The density, volume per atom and product of resistivity and mean free path of crystals of two elements

The table lists the density, volume per atom and product of resistivity and mean free path of 10 crystals of two elements, all calculated with r2SCAN in the unnamed plane-wave code.

```
crystal	structure	density (g/cm³)	volume per atom (Å³)	resistivity × mean free path (×10⁻¹⁶ Ω m²)
Al2Pt	CdI2 type	9.00	15.32	10.73
AgPd	P4/mmm	11.12	16.00	9.72
Cu2Ag	I4/mmm	9.67	13.45	7.73
CaCu5	P6/mmm	6.73	14.72	9.50
TiNi	Cmcm	6.55	13.52	21.18
Cu2Pt	cubic Laves	14.15	12.60	9.73
Al3Ag	P4/mmm	4.82	16.25	7.67
NaAu	Fd-3m	9.26	19.72	16.16
Al5Co	P2/m	3.76	14.25	14.66
TaAs	WC type	12.24	17.35	61.51
```

In this table, the volume per atom and the product of resistivity and mean free path show no clear relation. The product of resistivity and mean free path ranges from 7.67 ×10⁻¹⁶ Ω m² for Al3Ag to 61.51 ×10⁻¹⁶ Ω m² for TaAs.